### Surface energy and mean nearest-neighbour distance of films with (11-20) faces that contain carbon

The table below lists the surface energy and mean nearest-neighbour distance of 13 films with (11-20) faces that contain carbon, calculated with PBE in GPAW.

| crystal | crystal structure | film | surface energy (J/m²) | mean nearest-neighbour distance (Å) |
|---|---|---|---|---|
| SiGeC(11-20) | P3m1 | 8.3 Å | 0.736 | 1.9395 |
| GeC(11-20) | R-3m | 6.5 Å | 1.293 | 1.7224 |
| SiPbC2(11-20) | P3m1 | 8.5 Å | 0.933 | 2.0015 |
| TaSiC2(11-20) | R3m | 9.6 Å | 1.798 | 1.9191 |
| SiGe2C(11-20) | P3m1 | 9.0 Å | 0.576 | 2.0926 |
| NbVC(11-20) | P3m1 | 6.1 Å | 3.097 | 2.0223 |
| MoSiC2(11-20) | R3m | 4.7 Å | 1.801 | 1.8799 |
| TaNbC2(11-20) | R-3m | 4.8 Å | 3.296 | 2.1760 |
| SiGePbC(11-20) | R3m | 7.7 Å | 0.757 | 2.0630 |
| Ti2C(11-20) | R-3m | 6.2 Å | 2.902 | 2.0505 |
| K2Ge2CS(11-20) | P3m1 | 3.5 Å | 0.029 | 2.4097 |
| ZrSiC2(11-20) | R3m | 6.6 Å | 1.344 | 1.9340 |
| TaGaC2(11-20) | R3m | 8.6 Å | 1.920 | 2.0051 |

Knowledge of the surface energy of a crystal in this table gives little indication of its mean nearest-neighbour distance. The crystals K2Ge2CS(11-20) and GeC(11-20) mark the two ends of the range in mean nearest-neighbour distance, with 2.4097 Å and 1.7224 Å, respectively.